Let us work through a set of 13 crystals that contain zirconium. Their elastic constant C33, shear modulus and bulk modulus were calculated with the unnamed code at the PBEsol level and are listed below. The mean atomic mass is not a result of the calculations. It follows directly from the chemical formula.

```
crystal      structure  C33 (GPa)  shear modulus (GPa)  bulk modulus (GPa)  mean atomic mass (u)
ZrSn3Se8          R-3m      57.19                   17               31.90                  89.9
ZrHfSn2O6          R3m     143.56                   50              123.67                  60.3
Zr3Ti3SiGe2      P-62m     194.47                   85              142.29                  65.6
Zr5Sn3        P6_3/mcm     217.35                   60              114.29                 101.5
Zr3N              R-3c     234.81                   69              141.93                  71.9
Sr3Zr2RuO9       P-3m1     262.81                   88              174.26                  46.0
ZrTi3Ge2          I4mm     282.88                   62              135.05                  63.3
Zr3CN              R-3     348.62                   99              197.82                  59.9
ZrCoBC          P4/nmm     442.00                  134              247.43                  43.2
ZrHf2VN4          P3m1     555.46                  143              278.33                  69.4
ZrHfV2N4        P4/mmm     573.33                  160              256.86                  53.5
ZrHf2NbN4       P4/mmm     616.22                  164              288.01                  74.6
ZrTiMo2N4         P3m1     702.18                  198              311.10                  48.4
```

The elastic constant C33 ranges from 57.19 GPa for ZrSn3Se8 up to 702.18 GPa for ZrTiMo2N4. There is a clear tendency here: where the shear modulus is higher, the elastic constant C33 is usually higher too. Compare Zr3Ti3SiGe2 and ZrTi3Ge2. Zr3Ti3SiGe2 has the higher shear modulus, 85 GPa against 62 GPa. But its elastic constant C33, 194.47 GPa, is lower than the 282.88 GPa of ZrTi3Ge2. The mean elastic constant C33 is 139.37 GPa for the 3 crystals that contain tin and 421.28 GPa for those that do not.